This brief records the surface energy, work function and density of states near the Fermi level calculated for 14 films that contain lanthanum. All values came from PBEsol calculations run in VASP.

```
crystal,crystal structure,film,surface energy (J/m²),work function (eV),DOS within 0.2 eV of the Fermi level (states/eV per atom)
LaAu2(10-11),P6/mmm,8.1 Å,0.83,3.359,0.75
LaAl3Cu(100),I4mm,6.4 Å,1.45,3.855,0.67
LaC2(110),I4/mmm,11.0 Å,0.65,2.533,0.35
LaRu3SiSb(11-20),P-6m2,5.7 Å,1.59,3.993,1.12
LaRu2Si2(100),I4/mmm,8.4 Å,2.20,4.269,0.74
LaAu(010),Cmcm,11.4 Å,0.81,2.773,1.02
La2CdRh2(100),P4/mbm,3.8 Å,1.09,2.748,0.74
LaRhSi3(100),I4mm,12.7 Å,1.35,3.950,0.37
LaTiSi2(100),Pmn2_1,3.7 Å,1.34,3.091,1.02
LaScGe(100),I4/mmm,6.5 Å,1.27,3.259,1.57
LaGa2(001),Imma,4.2 Å,1.24,2.971,1.07
LaAuGe(11-20),P6_3mc,6.7 Å,1.29,3.850,0.56
La2Ni3(110),Cmce,6.6 Å,1.25,3.065,0.65
SrLaPd4As4(010),C2/m,8.6 Å,1.04,3.894,0.45
```

The highest surface energy in the table belonged to LaRu2Si2(100) (2.20 J/m²), the lowest to LaC2(110) (0.65 J/m²). A larger work function tended to go with a higher surface energy. SrLaPd4As4(010) and LaTiSi2(100) went against this tendency. SrLaPd4As4(010) had the larger work function (3.894 eV against 3.091 eV), yet its surface energy (1.04 J/m²) was lower than that of LaTiSi2(100) (1.34 J/m²).